## Computed maximum atomic spin moment and change in volume per atom of point defects in crystals that contain hydrogen

Below are maximum atomic spin moment and change in volume per atom of 8 point defects in crystals that contain hydrogen, calculated with PBE using GPAW 26.7.0.

```
crystal   crystal structure                                                             defect  max. spin moment of an atom (μB)  change in volume (%)
H4NF                 P6_3mc                                          C-doped, cell of 36 atoms                             0.259                  7.40
NaH                  I4/mmm  Ba-doped, +1% biaxial strain in the (001) plane, cell of 32 atoms                             0.069                  4.06
NaH2N                  Fddd                                          C-doped, cell of 32 atoms                             0.254                  1.87
BaNaPdH3           P6_3/mmc                                         Sr-doped, cell of 36 atoms                             0.045                  1.81
NaLi3H4               Pm-3m                                         Hg-doped, cell of 64 atoms                             0.262                  1.78
CaH2                   Pnma                                         Cu-doped, cell of 24 atoms                             0.288                 -0.30
RbNaHI                 P4mm                                                             25% Te                             0.292                 -0.79
LiH               rock salt                                                            3.7% Ni                             0.708                 -1.34
```

Of all entries, C-doped H4NF has the largest change in volume per atom (7.40 %) and LiH with 3.7% Ni the smallest (-1.34 %). On the whole, maximum atomic spin moment runs against change in volume per atom: where the change in volume per atom is larger, the maximum atomic spin moment tends to be smaller. The trend does not hold for C-doped H4NF and Sr-doped BaNaPdH3. Although the change in volume per atom of C-doped H4NF is larger (7.40 % versus 1.81 %), its maximum atomic spin moment is larger (0.259 μB versus 0.045 μB).